### Table of volume per atom and band gap for crystals that contain strontium

This table collects calculated volume per atom and band gap for 7 crystals that contain strontium, obtained with PBEsol in VASP 6.6.1.

| crystal | structure | volume per atom (Å³) | band gap (eV) |
|---|---|---|---|
| SrMg3O4 | P4/mmm | 11.8 | 2.2 |
| NaSrCl3 | Pna2_1 | 26.5 | 5.1 |
| SrCl2 | fluorite | 27.6 | 5.2 |
| Sr2BiSb2 | Immm | 32.4 | 0.0 |
| Sr2PbSe3 | Cmmm | 33.0 | 1.8 |
| SrTe | WC type | 36.6 | 1.7 |
| Rb3Sr | Cu3Au type | 75.4 | 0.0 |

As a tendency, the band gap and the volume per atom move in opposite directions. SrCl2 and SrMg3O4 are one exception to this tendency: SrCl2 has the larger band gap (5.2 eV against 2.2 eV), yet its volume per atom is larger (27.6 Å³ against 11.8 Å³). Band gaps calculated with PBEsol are usually smaller than measured ones.